Calculations with PBE+D3 in VASP gave density and mean nearest-neighbour distance for 17 crystals that contain arsenic. The results are listed below. The mean atomic mass follows directly from the formula. It was not calculated.

| crystal | mean atomic mass (u) | density (g/cm³) | mean nearest-neighbour distance (Å) |
|---|---|---|---|
| Al4As2S3 (P-6m2) | 39.3 | 3.323 | 2.437 |
| CaBe2As2 (P-3m1) | 41.6 | 3.994 | 2.435 |
| Al2SbAs (P-4m2) | 62.7 | 3.957 | 2.544 |
| Ag6AsPO8 (P23) | 55.1 | 6.377 | 1.916 |
| Al4AsPS3 (P-6m2) | 34.4 | 2.974 | 2.415 |
| Al3Ga2InAs6 (P31m) | 65.4 | 4.522 | 2.482 |
| AlAs (zinc blende) | 51.0 | 3.659 | 2.467 |
| CdSnAsP (I2_12_12_1) | 84.3 | 5.203 | 2.571 |
| LiAsSe2 (Cc) | 60.0 | 4.655 | 2.477 |
| GaAs (zinc blende) | 72.3 | 5.165 | 2.472 |
| CaBe2AsP (C2/m) | 32.8 | 3.321 | 2.369 |
| In3AsP2 (P3m1) | 80.2 | 4.957 | 2.585 |
| In3SbAsP (P3m1) | 95.4 | 5.275 | 2.642 |
| CdSnAs2 (I-42d) | 95.2 | 5.566 | 2.638 |
| Ga3SbAsP (P3m1) | 72.8 | 4.982 | 2.453 |
| In2AsN (P-4m2) | 79.6 | 6.120 | 2.342 |
| GaAs (wurtzite) | 72.3 | 5.171 | 2.468 |

The mean nearest-neighbour distance is largest for In3SbAsP (2.642 Å) and smallest for Ag6AsPO8 (1.916 Å). Sorted by mean nearest-neighbour distance, the crystals show a mostly rising mean atomic mass. A crystal with a larger mean nearest-neighbour distance usually has a higher mean atomic mass. Compare AlAs and In2AsN. For AlAs, the mean nearest-neighbour distance is 2.467 Å, for In2AsN it is 2.342 Å. So the mean nearest-neighbour distance of AlAs is larger. But the mean atomic mass of AlAs, 51.0 u, is lower than that of In2AsN, 79.6 u. Al4As2S3 and Ga3SbAsP have nearly the same mean nearest-neighbour distance, 2.437 Å and 2.453 Å. Their mean atomic mass differs clearly: 39.3 u against 72.8 u.